# Calculated values: minimum direct gap and mean nearest-neighbour distance of films with (010) faces

This table gives calculated minimum direct gap and mean nearest-neighbour distance for 8 films with (010) faces. The calculations used r2SCAN and were run in VASP 6.6.1.

| crystal | crystal structure | film | minimum direct gap (eV) | mean nearest-neighbour distance (Å) |
|---|---|---|---|---|
| B4PN3(010) | Cm | 6.8 Å | 2.167 | 1.5744 |
| HfTiO4(010) | P2_12_12 | 10.1 Å | 3.231 | 1.8954 |
| CaLiN(010) | Pnma | 7.3 Å | 1.159 | 2.0650 |
| AlIn2P3(010) | Cc | 3.5 Å | 2.556 | 2.3860 |
| HfTiS4(010) | Pc | 18.6 Å | 1.007 | 2.4060 |
| Ge2TeSe(010) | Cm | 12.1 Å | 1.003 | 2.5886 |
| MgCd2Te2Se(010) | Cm | 11.2 Å | 2.136 | 2.6531 |
| CaCl2(010) | Pnnm | 9.7 Å | 6.013 | 2.6978 |

Values of the mean nearest-neighbour distance extend from 2.6978 Å in the case of CaCl2(010) to 1.5744 Å in the case of B4PN3(010). For the crystals listed, the mean nearest-neighbour distance varies without any clear dependence on the minimum direct gap. Although the minimum direct gap of B4PN3(010) (2.167 eV) is close to that of MgCd2Te2Se(010) (2.136 eV), the two crystals differ markedly in mean nearest-neighbour distance, with 1.5744 Å and 2.6531 Å.